### The minimum optical phonon frequency, elastic constant C44 and Poisson's ratio of crystals of the Cu3Au type

Using Quantum ESPRESSO 7.5 with PBE, the minimum optical phonon frequency, elastic constant C44 and Poisson's ratio were calculated for each of 12 crystals of the Cu3Au type, and the table records the results.

| crystal | min. optical phonon at Γ (cm⁻¹) | C44 (GPa) | Poisson's ratio |
|---|---|---|---|
| CaPb3 | 37.3 | 19 | 0.3182 |
| LaPb3 | 55.0 | 27 | 0.3085 |
| ZnAu3 | 60.5 | 24 | 0.4345 |
| LaIn3 | 71.6 | 30 | 0.2629 |
| La3Sn | 75.6 | 30 | 0.2690 |
| FePt3 | 102.5 | 105 | 0.3350 |
| AuPd3 | 118.7 | 71 | 0.3676 |
| FePd3 | 126.4 | 94 | 0.3236 |
| Al3Rh | 129.9 | 41 | 0.3541 |
| NiW3 | 146.2 | 150 | 0.3631 |
| AgMo3 | 146.5 | 146 | 0.3281 |
| FeNi3 | 199.9 | 136 | 0.2859 |

As a rule, though not without exceptions, the crystals with the higher elastic constant C44 were also those with the higher minimum optical phonon frequency. For FePt3 compared with Al3Rh, the tendency was reversed. The elastic constant C44 was 105 GPa against 41 GPa, while the minimum optical phonon frequency was 102.5 cm⁻¹ against 129.9 cm⁻¹, so FePt3 had the higher elastic constant C44 and still the lower minimum optical phonon frequency. We also recorded an exception for NiW3 against FeNi3. With elastic constant C44 values of 150 GPa and 136 GPa, NiW3 was the one with the higher elastic constant C44, but its minimum optical phonon frequency (146.2 cm⁻¹) was lower than that of FeNi3 (199.9 cm⁻¹). For the 3 entries that contain lanthanum, the mean minimum optical phonon frequency came to 67.4 cm⁻¹, whereas the other entries gave 118.7 cm⁻¹.